## Point defects in crystals that contain arsenic compared by defect formation energy and maximum shift of a host atom

For 10 point defects in crystals that contain arsenic, the following table gives the defect formation energy and maximum shift of a host atom as calculated with r2SCAN in the unnamed plane-wave code.

| crystal | crystal structure | defect | defect formation energy (eV) | max. shift of a host atom (Å) |
|---|---|---|---|---|
| AlInAsP | R3m | As interstitial, cell of 33 atoms | 3.2 | 0.7 |
| Al5GaAs3N3 | P3m1 | N interstitial, cell of 49 atoms | 2.7 | 0.3 |
| In7Sb2As5 | Immm | As interstitial, cell of 29 atoms | 0.5 | 2.4 |
| In7As6P | R3 | As vacancy (site 2 of 2), cell of 27 atoms | 3.0 | 0.7 |
| Ga2In2Sb3As | Cm | In-on-Ga antisite (next to 1 As and 3 Sb), cell of 32 atoms | 0.0 | 0.1 |
| In2AsN | R3m | In vacancy (3-fold site), −2% biaxial strain in the (0001) plane, cell of 27 atoms | 2.6 | 0.5 |
| Ga4BSb2As3 | R3m | B-on-Ga antisite (site 1 of 4), cell of 40 atoms | 2.0 | 0.2 |
| Ga2AsN | Cm | N vacancy (site 1 of 4), cell of 31 atoms | 2.0 | 0.8 |
| RuAs2 | Pnnm | Ru vacancy, cell of 23 atoms | 3.3 | 0.2 |
| Ga3InSb2As2 | Pmm2 | Ga vacancy (site 1 of 2), cell of 31 atoms | 2.7 | 0.5 |

The maximum shift of a host atom ranges from 0.1 Å for the In-on-Ga antisite in Ga2In2Sb3As up to 2.4 Å for the As interstitial in In7Sb2As5. In this table, the maximum shift of a host atom and the defect formation energy show no clear relation to each other.

These are neutral defects. The energies listed are for atoms exchanged with the pure elements.